### Crystals of space group P4/mbm: calculated volume per atom and density

The volume per atom and density given below for 8 crystals of space group P4/mbm were obtained from CHGNet 0.3.0 calculations performed with the chgnet package. We note that the mean atomic mass follows from the composition and was not computed.

| crystal | volume per atom (Å³) | mean atomic mass (u) | density (g/cm³) |
|---|---|---|---|
| NaNbO3 | 12.50 | 33 | 4.355 |
| MoTeO6 | 13.74 | 40 | 4.829 |
| LiTaO3 | 11.69 | 47 | 6.700 |
| NaTaO3 | 12.30 | 50 | 6.803 |
| TaAgO3 | 12.54 | 67 | 8.917 |
| Ca3Hg2 | 30.88 | 104 | 5.607 |
| Hf3Si2 | 18.09 | 118 | 10.860 |
| Hf3Ge2 | 18.99 | 136 | 11.905 |

The values of density span the interval between 4.355 g/cm³, for NaNbO3, and 11.905 g/cm³, for Hf3Ge2. On the whole, the mean atomic mass tends to be higher where the density is higher. NaTaO3 and Ca3Hg2 depart from this trend: NaTaO3 has the higher density (6.803 g/cm³ against 5.607 g/cm³), yet its mean atomic mass is lower (50 u against 104 u). Because density equals the mean atomic mass divided by the volume per atom, the larger volume per atom of Ca3Hg2 (30.88 Å³, compared with 12.30 Å³ for NaTaO3) makes it the less dense of the two, even though its atoms are heavier. The 5 crystals that contain oxygen have a mean density of 6.321 g/cm³, compared with 9.457 g/cm³ for the remainder.